### Calculated effective electron mass, energy above the bulk, effective hole mass and band gap of sheets that contain selenium

Listed below are the effective electron mass, energy above the bulk, effective hole mass and band gap of 16 sheets that contain selenium, as obtained from calculations at the rev-vdW-DF2 level with VASP 6.6.1.

| crystal | form | electron mass (mₑ) | energy above the bulk (J/m²) | hole mass (mₑ) | band gap (eV) |
|---|---|---|---|---|---|
| B2SeC | single layer | 0.4 | 0.43 | 0.256 | 0.641 |
| Sb4Te4SeS | 2 layers | 0.1 | 0.42 | 0.366 | 0.330 |
| PdSeO3 | single layer | 1.9 | 0.40 | 2.039 | 1.052 |
| WMoTeSe3 | 2 layers | 0.5 | 0.38 | 1.202 | 0.932 |
| HfSe2 | 2 layers | 0.3 | 0.35 | 0.177 | 0.459 |
| Hf2Se3S | 3 layers | 0.3 | 0.33 | 0.190 | 0.433 |
| PbBi2Se4 | 2 layers | 0.1 | 0.33 | 1.317 | 0.465 |
| SnSe2 | 4 layers | 0.3 | 0.31 | 1.189 | 0.497 |
| HfSn2SeS5 | 2 layers | 1.1 | 0.29 | 0.385 | 0.597 |
| Ga2TeSe | 2 layers | 0.1 | 0.27 | 0.205 | 0.803 |
| Ga4TeSeS2 | 2 layers | 0.2 | 0.27 | 0.212 | 0.848 |
| In6TeSe2S3 | single layer | 0.2 | 0.25 | 0.277 | 1.257 |
| InSe | single layer | 0.2 | 0.25 | 3.782 | 1.487 |
| GaInSe2 | single layer | 0.2 | 0.25 | 3.358 | 1.478 |
| GaIn3Se3S | 2 layers | 0.2 | 0.25 | 2.094 | 0.960 |
| Ga3In3Te2Se4 | single layer | 0.2 | 0.24 | 0.268 | 1.160 |

- Crystals with a larger band gap tend to have a lower energy above the bulk, although the trend is not without exceptions.
- PdSeO3 and HfSn2SeS5 go against this tendency. PdSeO3 has the larger band gap of the two (1.052 eV against 0.597 eV). Yet its energy above the bulk is higher: 0.40 J/m² against 0.29 J/m².
- The tendency is also not borne out by B2SeC and Hf2Se3S. In this case the crystal with the larger band gap, B2SeC at 0.641 eV versus 0.433 eV, has the higher energy above the bulk, 0.43 J/m² against 0.33 J/m².
- Crystals that contain indium, 5 in number, show a mean band gap of 1.268 eV, while the others show 0.642 eV.
- The largest band gap in the table belongs to InSe, with 1.487 eV. At the other end of the range lies Sb4Te4SeS, with 0.330 eV.